For 9 crystals of four elements, we calculated the effective electron mass, band gap and effective hole mass with PBE+D3, using CP2K 2026.2, and collect the results here.

| crystal | structure | electron mass (mₑ) | band gap (eV) | hole mass (mₑ) |
|---|---|---|---|---|
| BaSn2PbO6 | I-42m | 0.56 | 0.940 | 1.560 |
| LiGaSeS | P2/m | 0.51 | 0.801 | 0.438 |
| MgGeSn2N4 | C2 | 0.49 | 0.832 | 0.805 |
| AlGaBP3 | P3m1 | 0.43 | 0.950 | 0.269 |
| CaZnSn2O4 | I4mm | 0.38 | 1.569 | 1.658 |
| B3SbAsP | P3m1 | 0.32 | 0.555 | 0.256 |
| LaCuTeS | P2_1/c | 0.27 | 0.394 | 0.324 |
| Bi4TeSe2S3 | Cm | 0.18 | 0.505 | 0.337 |
| Al2In3As4P | R3m | 0.04 | 0.308 | 0.089 |

As the band gap rises, the effective electron mass mostly rises too, though not in every case. Despite a band gap of 1.569 eV, larger than the 0.801 eV of LiGaSeS, CaZnSn2O4 has an effective electron mass of 0.38 mₑ, which is smaller than the 0.51 mₑ of LiGaSeS. The 3 crystals that contain tin have a mean band gap of 1.114 eV, the others 0.586 eV.